Below are 13 crystals that contain germanium with their transverse speed of sound, formation energy and Young's modulus. The values come from LDA calculations in the unnamed plane-wave code.

| crystal | structure | transverse speed of sound (km/s) | formation energy (eV/atom) | Young's modulus (GPa) |
|---|---|---|---|---|
| WSiGe | Cmmm | 4.0 | -0.2108 | 423.31 |
| WSiGe | Cmme | 4.0 | -0.2170 | 420.53 |
| Si7GeSnC7 | R3m | 5.5 | 0.2092 | 301.64 |
| Ti2Pt2SiGe | P-4m2 | 2.7 | -0.9608 | 188.86 |
| LaNbGe2O8 | I-4m2 | 3.4 | -2.5471 | 175.86 |
| Si2Ge3C | I-4m2 | 3.8 | 0.3902 | 165.18 |
| SiGe3N4O2 | P1 | 4.0 | -1.0963 | 164.49 |
| Si7Ge3 | Cm | 4.2 | 0.0063 | 148.35 |
| Si7Ge7SnC | R3m | 3.5 | 0.1484 | 135.22 |
| Ge2SnPbSe4 | P4/mmm | 2.4 | -0.2960 | 98.11 |
| GeSnPb2Se4 | P4/mmm | 2.2 | -0.3846 | 89.13 |
| PtGeAs | half-Heusler | 1.6 | -0.2801 | 76.53 |
| Zn2Ge | antifluorite | 1.5 | 0.1022 | 41.98 |

The extremes of transverse speed of sound are Si7GeSnC7 with 5.5 km/s and Zn2Ge with 1.5 km/s. There is a general tendency for the transverse speed of sound to increase with the Young's modulus. Ti2Pt2SiGe and Si7Ge3 go against this: Ti2Pt2SiGe has the higher Young's modulus (188.86 GPa against 148.35 GPa), yet its transverse speed of sound is lower (2.7 km/s against 4.2 km/s).